I ran PET-MAD-S 1.6+D3(BJ) calculations in UPET 0.3.1 on 14 crystals that contain silver to get their volume per atom and elastic constant C33. The table gives the results.

| crystal | volume per atom (Å³) | C33 (GPa) |
|---|---|---|
| AlCd2AgTe4 (I-42m) | 32.25 | 53.4 |
| LuAgPF (R3m) | 16.21 | 136.5 |
| AgBiF4 (R-3m) | 15.34 | 83.1 |
| GaInAg2S4 (I-4) | 22.63 | 67.5 |
| AlGaAg2Se4 (I-4) | 24.27 | 63.9 |
| AlAgHg2Te4 (I-42m) | 32.47 | 52.5 |
| AlCd2AgS4 (I-42m) | 22.85 | 72.8 |
| Ag4I3Cl (P3m1) | 30.07 | 29.8 |
| LuAgNF (R3m) | 14.54 | 74.4 |
| GaAgSe2 (I-42d) | 24.41 | 61.5 |
| YAgS2 (P3m1) | 22.98 | 99.3 |
| NaAgSe (P4/nmm) | 22.79 | 62.7 |
| AgInTe2 (I-42d) | 33.41 | 49.1 |
| CdAg2SiTe4 (I-42m) | 31.01 | 60.4 |

As a rule, a larger volume per atom goes with a lower elastic constant C33 in this table. YAgS2 does not fit this: its volume per atom is larger than that of GaInAg2S4 (22.98 Å³ against 22.63 Å³), yet its elastic constant C33 is higher (99.3 GPa against 67.5 GPa). AlCd2AgTe4 and Ag4I3Cl likewise break the pattern. Of the two, AlCd2AgTe4 has the larger volume per atom, 32.25 Å³ against 30.07 Å³ for Ag4I3Cl. Even so, the elastic constant C33 I obtained for AlCd2AgTe4, 53.4 GPa, is higher than the 29.8 GPa of Ag4I3Cl.